# A table of crystals that contain tungsten with volume per atom and Young's modulus

The volume per atom and Young's modulus below are computed values. We got them with PET-OMat-S in UPET, for 14 crystals that contain tungsten.

| crystal | structure | volume per atom (Å³) | Young's modulus (GPa) |
|---|---|---|---|
| TaW4N5 | P-6m2 | 10.494 | 358.8 |
| TaAgW2 | Cmm2 | 16.964 | 94.7 |
| W4MoN5 | P-6m2 | 10.327 | 356.9 |
| HfTa2W3C6 | Pm | 11.051 | 405.1 |
| TaAlW5Mo | R3m | 16.198 | 242.4 |
| Rb2WCl6 | Fm-3m | 30.113 | 13.2 |
| WMo3N4 | P3m1 | 10.140 | 516.7 |
| WMoN2 | Pmma | 10.121 | 548.4 |
| TaW2MoC4 | Amm2 | 10.752 | 554.9 |
| VW2N3 | Pmn2_1 | 9.813 | 467.3 |
| Nb3Co7W3 | R3m | 13.254 | 274.6 |
| HfWMoC2 | R3m | 12.722 | 313.0 |
| Ta2PtWSi4 | Pm | 15.143 | 128.7 |
| TiAgRuW | P4mm | 16.295 | 157.6 |

Put the volume per atom next to the Young's modulus. Mostly, when one goes up, the other goes down. Here's an exception. The volume per atom of TaW2MoC4, 10.752 Å³, is larger than the 9.813 Å³ of VW2N3. Even so, the Young's modulus of TaW2MoC4 is higher: 554.9 GPa, where VW2N3 has 467.3 GPa. Now group them. Crystals that contain nitrogen: 5 of them, mean volume per atom 10.179 Å³. All the others: mean volume per atom 15.832 Å³.